Crystals of space group Pmn2_1 that contain tellurium: Young's modulus and lattice parameter a from calculations

Let's start with the table. It holds the Young's modulus and lattice parameter a of 6 crystals of space group Pmn2_1 that contain tellurium, all computed with PET-MAD-S 1.6 in UPET 0.3.1.

| crystal | Young's modulus (GPa) | a (Å) |
|---|---|---|
| HgCdTe2 | 36.2 | 4.63 |
| CdPbTe2 | 31.9 | 4.32 |
| In2TeS | 41.0 | 4.22 |
| IrTeSe | 120.9 | 4.01 |
| OsTeSe | 218.4 | 3.96 |
| MoTeSe | 167.0 | 3.42 |

- If you scan the lattice parameter a column, the top value belongs to HgCdTe2 with 4.63 Å and the bottom value to MoTeSe with 3.42 Å.
- Roughly speaking, the crystals with the higher Young's modulus are the ones with the smaller lattice parameter a, though there are exceptions.
- One pair that breaks the pattern is HgCdTe2 and CdPbTe2. The Young's modulus of HgCdTe2 is 36.2 GPa and that of CdPbTe2 is 31.9 GPa, yet the lattice parameter a of HgCdTe2, 4.63 Å, is larger than the 4.32 Å of CdPbTe2.
- Group the crystals into those that contain selenium, 3 of them, and the others. The mean lattice parameter a is 3.80 Å for the first group and 4.39 Å for the second.